Calculations with revTPSS in VASP provide the maximum zone-centre phonon frequency without LO shift, density and mean nearest-neighbour distance of 10 crystals with the rock-salt structure, which are given in the table below.

| crystal | max. phonon at Γ, no LO shift (cm⁻¹) | density (g/cm³) | mean nearest-neighbour distance (Å) |
|---|---|---|---|
| AlN | 457 | 4.08 | 2.028 |
| MgO | 394 | 3.55 | 2.113 |
| TiC | 554 | 4.93 | 2.161 |
| HfN | 514 | 13.93 | 2.255 |
| ZrN | 502 | 7.26 | 2.291 |
| CdO | 272 | 8.06 | 2.365 |
| CaO | 304 | 3.31 | 2.414 |
| AgCl | 118 | 5.66 | 2.760 |
| YAs | 186 | 5.59 | 2.898 |
| YSb | 168 | 5.98 | 3.082 |

- The maximum zone-centre phonon frequency without LO shift and the mean nearest-neighbour distance tend to move in opposite directions: where the maximum zone-centre phonon frequency without LO shift is higher, the mean nearest-neighbour distance is usually smaller.
- Compare TiC with AlN. The maximum zone-centre phonon frequency without LO shift is higher for TiC (554 cm⁻¹, against 457 cm⁻¹), while the mean nearest-neighbour distance of TiC is larger (2.161 Å, against 2.028 Å).
- The tendency is also not followed by HfN and MgO. In this pair it is HfN that has the higher maximum zone-centre phonon frequency without LO shift, at 514 cm⁻¹ compared with 394 cm⁻¹ for MgO. Its mean nearest-neighbour distance, however, is larger, amounting to 2.255 Å as against 2.113 Å.
- The mean nearest-neighbour distance is largest for YSb, at 3.082 Å, and smallest for AlN, at 2.028 Å.